### Calculated values of ionisation energy, electron affinity and surface energy for films that contain lithium

The table below lists the ionisation energy, electron affinity and surface energy of 7 films that contain lithium. I calculated all values with r2SCAN+D3(BJ)-ATM in the unnamed plane-wave code.

<table>
<tr><th>crystal</th><th>crystal structure</th><th>film</th><th>ionisation energy (eV)</th><th>electron affinity (eV)</th><th>surface energy (J/m²)</th></tr>
<tr><td>Na2LiRh3O6(010)</td><td>C2/m</td><td>14.1 Å</td><td>3.62</td><td>3.441</td><td>2.22</td></tr>
<tr><td>Li2O(311)</td><td>antifluorite</td><td>5.5 Å</td><td>3.81</td><td>1.175</td><td>1.83</td></tr>
<tr><td>LiTaO3(11-20)</td><td>R3c</td><td>5.2 Å</td><td>6.61</td><td>2.153</td><td>1.35</td></tr>
<tr><td>Li2TaNbO6(11-20)</td><td>R-3</td><td>10.3 Å</td><td>7.34</td><td>3.647</td><td>1.32</td></tr>
<tr><td>Li2MgZrO4(100)</td><td>I-4m2</td><td>10.5 Å</td><td>5.43</td><td>1.844</td><td>1.21</td></tr>
<tr><td>Na5LiC6(010)</td><td>Imm2</td><td>18.2 Å</td><td>4.90</td><td>1.298</td><td>0.54</td></tr>
<tr><td>Li2TiF6(001)</td><td>P4_2/mnm</td><td>18.1 Å</td><td>8.79</td><td>3.658</td><td>0.40</td></tr>
</table>

The surface energy ranges from 0.40 J/m² for Li2TiF6(001) to 2.22 J/m² for Na2LiRh3O6(010). As a tendency, the surface energy falls as the ionisation energy rises in this table. The tendency does not hold for LiTaO3(11-20) and Na5LiC6(010). The ionisation energy of LiTaO3(11-20) is 6.61 eV and that of Na5LiC6(010) is 4.90 eV, but the surface energy of LiTaO3(11-20), 1.35 J/m², is higher than the 0.54 J/m² of Na5LiC6(010).